## Work function and density of states near the Fermi level across films with (001) faces

The table lists the work function and density of states near the Fermi level of 10 films with (001) faces, all calculated with r2SCAN in GPAW. Structures used here come from earlier relaxations with PBEsol.

| crystal | crystal structure | film | work function (eV) | DOS within 0.2 eV of the Fermi level (states/eV per atom) |
|---|---|---|---|---|
| Ta4GaSe8(001) | F-43m | 5.2 Å | 4.8 | 0.62 |
| NiPd2IrGe2(001) | P-4m2 | 12.7 Å | 4.7 | 0.43 |
| WSiGe(001) | – | 8 Å, Ge at the surface | 4.6 | 0.50 |
| TiB(001) | Pnma | 4.5 Å | 3.9 | 0.87 |
| YSe(001) | rock salt | 11.4 Å | 2.7 | 0.45 |
| NbGe2(001) | I4/mmm | 8.5 Å | 4.2 | 0.36 |
| Si(001) | I4_1/amd | 10.5 Å | 4.4 | 0.32 |
| WSi2(001) | I4/mmm | 11.7 Å | 4.6 | 0.34 |
| W2Mo5(001) | C2/m | 15.5 Å | 3.9 | 0.67 |
| Re2SiGe(001) | P2_1 | 9.7 Å | 4.7 | 0.64 |

Across the table, the work function and the density of states near the Fermi level vary without a clear connection. No crystal in the table exceeds the work function of Ta4GaSe8(001), and none falls below that of YSe(001).